## Data for crystals that contain hafnium: band gaps

The table below lists the band gaps of 10 crystals that contain hafnium, as I calculated them with PBEsol in CP2K. The crystal structures come from an earlier relaxation with PBE+D3(BJ). The column with the mean atomic mass is taken from the formula, not from the calculations.

| crystal | structure | band gap (eV) | mean atomic mass (u) |
|---|---|---|---|
| ZrHfCl8 | P2 | 3.54 | 55 |
| HfVS4 | P2/m | 0.00 | 60 |
| Hf2V2SeS7 | P3m1 | 0.00 | 64 |
| HfSnS4 | C2/m | 0.00 | 71 |
| HfTiSe2S2 | Pm | 0.00 | 75 |
| HfS2 | CdI2 type | 0.83 | 81 |
| ZrHfSe2S2 | Pm | 0.34 | 82 |
| HfSeS | Pm | 0.25 | 97 |
| HfSeS | P3m1 | 0.61 | 97 |
| HfTeSe | P2_1/m | 0.00 | 128 |

There is no clear tendency linking the band gap with the mean atomic mass among these crystals.